Calculations with PBE in VASP 6.6.1 provided the minimum direct gap and mean nearest-neighbour distance of the 11 crystals of space group R3 that contain nitrogen listed here.

| crystal | minimum direct gap (eV) | mean nearest-neighbour distance (Å) |
|---|---|---|
| AlIn5N6 | 0.2 | 2.061 |
| Al5BN6 | 4.3 | 1.770 |
| Sc2AlN3 | 2.3 | 1.998 |
| AlB2N3 | 5.2 | 1.625 |
| Y2Sc3GaN6 | 2.0 | 2.098 |
| Sc3Al2GaN6 | 2.7 | 1.962 |
| AlIn2N3 | 0.6 | 2.009 |
| Ga2InN3 | 0.7 | 1.999 |
| Sc3GaIn2N6 | 1.6 | 2.066 |
| Hf3Si3N8 | 2.8 | 1.808 |
| Zr3Sn3N8 | 1.1 | 2.070 |

Among these crystals, the minimum direct gap is largest for AlB2N3, at 5.2 eV, and smallest for AlIn5N6, at 0.2 eV. As a tendency, the minimum direct gap is smaller for the crystals with a larger mean nearest-neighbour distance. The tendency fails for Y2Sc3GaN6 and AlIn2N3. Although Y2Sc3GaN6 has the larger mean nearest-neighbour distance, 2.098 Å against 2.009 Å, its minimum direct gap of 2.0 eV is larger than the 0.6 eV of AlIn2N3. The mean minimum direct gap is 0.8 eV for the 4 crystals that contain indium and 2.9 eV for all others.